Table of band gaps for crystals of space group C2/m that contain oxygen

Calculated here with HSE06 in VASP: band gaps of 8 crystals of space group C2/m that contain oxygen, one row per crystal. For the structures, a prior r2SCAN relaxation was used. The column for mean atomic mass is fixed by each formula and was not calculated.

| crystal | mean atomic mass (u) | band gap (eV) |
|---|---|---|
| Ba2Ag2O3 | 76.91 | 3.12 |
| ZrSi3O8 | 25.29 | 4.86 |
| Al4GeO8 | 23.73 | 5.94 |
| MgZn2CdSi2O8 | 32.26 | 4.10 |
| Al2GaAg3O6 | 45.27 | 2.61 |
| Ga2O3 | 37.49 | 4.20 |
| Si3CO8 | 18.69 | 4.92 |
| SiGeSn2O8 | 38.84 | 3.59 |

The largest band gap in the table belongs to Al4GeO8 (5.94 eV), the smallest band gap to Al2GaAg3O6 (2.61 eV). Crystals with a higher mean atomic mass tend to have a smaller band gap, though not in every case. Not every pair follows the tendency. The mean atomic mass of Ba2Ag2O3 is higher than that of Al2GaAg3O6 (76.91 u versus 45.27 u), while its band gap of 3.12 eV is larger than the 2.61 eV of Al2GaAg3O6.